Computed values of band gaps, crystals that contain magnesium

Listed below are the band gaps of 11 crystals that contain magnesium, as calculated with LDA in SIESTA. Before these calculations, all structures were relaxed with PBEsol. Keep in mind that the mean atomic mass comes from the chemical formula, not from the calculations.

```
crystal               structure  band gap (eV)  mean atomic mass (u)
NaMgGa8                    C2/m           0.00                 60.51
MgGa6Co6                 P6/mmm           0.00                 61.25
MgSc                       C2/m           0.00                 34.63
MgGa6Ir6                 P6/mmm           0.00                122.77
MgCd3Te4                    R3m           0.91                108.99
Mg2TeS                     P3m1           1.52                 52.07
MgGaInO4                    R3m           2.03                 38.98
Ca2MgSb2H4O10               P-1           2.68                 26.95
Mg2ZnO3                   P-3m1           3.17                 27.00
MgAlGaO4                   Imma           3.90                 26.43
KMgF3          cubic perovskite           6.93                 24.08
```

Crystals with a higher mean atomic mass mostly have a smaller band gap. MgCd3Te4 and MgSc go against this tendency. With a mean atomic mass of 108.99 u, MgCd3Te4 is above MgSc (34.63 u), while the band gap of MgCd3Te4, 0.91 eV, is larger than that of MgSc, 0.00 eV.

Not all of these crystals may be possible to make, and calculations of this kind can't tell us which. Some exist only on paper.